Crystals of space group I-4 compared by formation energy, density and band gap

For 13 crystals of space group I-4, the formation energy, density and band gap below were calculated with LDA in VASP.

```json
[
  {"crystal": "ZnAu2SiSe4", "formation energy (eV/atom)": -0.211, "density (g/cm³)": 7.32, "band gap (eV)": 0.00},
  {"crystal": "SrZrTiPbO6", "formation energy (eV/atom)": -3.199, "density (g/cm³)": 7.01, "band gap (eV)": 2.39},
  {"crystal": "Pd3Sb", "formation energy (eV/atom)": -0.358, "density (g/cm³)": 11.27, "band gap (eV)": 0.00},
  {"crystal": "YNbSi2O8", "formation energy (eV/atom)": -3.316, "density (g/cm³)": 5.23, "band gap (eV)": 2.80},
  {"crystal": "MgZnGe2As4", "formation energy (eV/atom)": -0.172, "density (g/cm³)": 4.81, "band gap (eV)": 0.34},
  {"crystal": "Pd3P", "formation energy (eV/atom)": -0.495, "density (g/cm³)": 10.61, "band gap (eV)": 0.00},
  {"crystal": "ZnCu2PbS4", "formation energy (eV/atom)": -0.459, "density (g/cm³)": 5.59, "band gap (eV)": 0.00},
  {"crystal": "Ga4Sb2AsP", "formation energy (eV/atom)": -0.222, "density (g/cm³)": 5.43, "band gap (eV)": 0.56},
  {"crystal": "Ga2CdS4", "formation energy (eV/atom)": -0.774, "density (g/cm³)": 4.22, "band gap (eV)": 2.17},
  {"crystal": "GeSnTe4", "formation energy (eV/atom)": 0.012, "density (g/cm³)": 5.98, "band gap (eV)": 0.00},
  {"crystal": "Pd3As", "formation energy (eV/atom)": -0.366, "density (g/cm³)": 11.18, "band gap (eV)": 0.00},
  {"crystal": "Si5GeN8", "formation energy (eV/atom)": -1.212, "density (g/cm³)": 3.96, "band gap (eV)": 3.63},
  {"crystal": "Cu2HgSnTe4", "formation energy (eV/atom)": -0.109, "density (g/cm³)": 6.92, "band gap (eV)": 0.00}
]
```

The formation energy ranges from -3.316 eV/atom for YNbSi2O8 to 0.012 eV/atom for GeSnTe4. Where the formation energy is higher, the band gap is mostly smaller. MgZnGe2As4 runs against this: its formation energy is higher than that of Pd3P (-0.172 eV/atom against -0.495 eV/atom), but its band gap is larger (0.34 eV against 0.00 eV). The formation energy increases at every step of the series Pd3P -0.495 eV/atom, Pd3As -0.366 eV/atom, Pd3Sb -0.358 eV/atom, where one element moves down a group.